## Computed maximum shift of a host atom and defect formation energy, point defects in crystals that contain oxygen

Below are 19 point defects in crystals that contain oxygen with their maximum shift of a host atom and defect formation energy, all calculated with SevenNet-0 using SevenNet 0.13.0.

```
crystal     crystal structure                                                                               defect  max. shift of a host atom (Å)  defect formation energy (eV)
CdO               zinc blende                                                         Cd vacancy, cell of 31 atoms                            0.4                           2.4
Ba2CuO2F                 R-3m                                                          O vacancy, cell of 41 atoms                            0.4                           4.8
Al2O3                    Pbcn                                                    Li interstitial, cell of 41 atoms                            0.3                           3.0
ZrTi2Pb3O9               P4mm                                            O vacancy (site 1 of 6), cell of 29 atoms                            0.1                           5.4
Rh2O3                    R-3c                                                         Rh vacancy, cell of 39 atoms                            0.2                           0.9
Cu2O                     Cmme  Cu vacancy (site 1 of 2), +2.4% biaxial strain in the (110) plane, cell of 23 atoms                            0.3                          -0.3
Mg2SiGeO6                  Cm                                            O vacancy (site 6 of 6), cell of 29 atoms                            0.2                           6.1
LaYO3                    P3m1                                                         La vacancy, cell of 29 atoms                            0.7                          11.6
Y2SiGeO7                   Cm                                                  Ge-on-Si antisite, cell of 55 atoms                            0.3                           3.4
Ba2ZrHfO6              P4/mmm                                  O vacancy (next to 1 Hf and 1 Zr), cell of 29 atoms                            0.1                           6.8
La2O3                   P-3m1            La interstitial, +2% biaxial strain in the (0001) plane, cell of 31 atoms                            0.3                          12.3
SiO2                   Pna2_1                                            O vacancy (site 2 of 2), cell of 23 atoms                            0.6                           1.1
ScAl2GaO6                  R3                                           Al vacancy (site 1 of 2), cell of 39 atoms                            0.2                          12.0
BaSrTi2O6                P4mm                                           Ti vacancy (5-fold site), cell of 29 atoms                            0.3                          13.7
SiGeN2O                    Cm                                           O vacancy (next to 2 Ge), cell of 29 atoms                            0.3                           3.7
Zr3SiO8                  Cmmm                                           O vacancy (next to 3 Zr), cell of 23 atoms                            0.1                           5.6
Mg4ZnO5                  R-3m                                                  Mg-on-Zn antisite, cell of 40 atoms                            0.0                          -2.8
Sr3Ti2O7               I4/mmm                                            O vacancy (site 3 of 3), cell of 47 atoms                            0.2                           4.5
MgZn2O3                  P3m1                                            O vacancy (site 1 of 6), cell of 35 atoms                            0.3                           6.1
```

In this table, defect formation energy and maximum shift of a host atom show no clear relation. The Ti vacancy in BaSrTi2O6 has the highest defect formation energy in the table, 13.7 eV. The Mg-on-Zn antisite in Mg4ZnO5 has the lowest defect formation energy, -2.8 eV. The defects are neutral, and their energies are for atoms exchanged with the pure elements.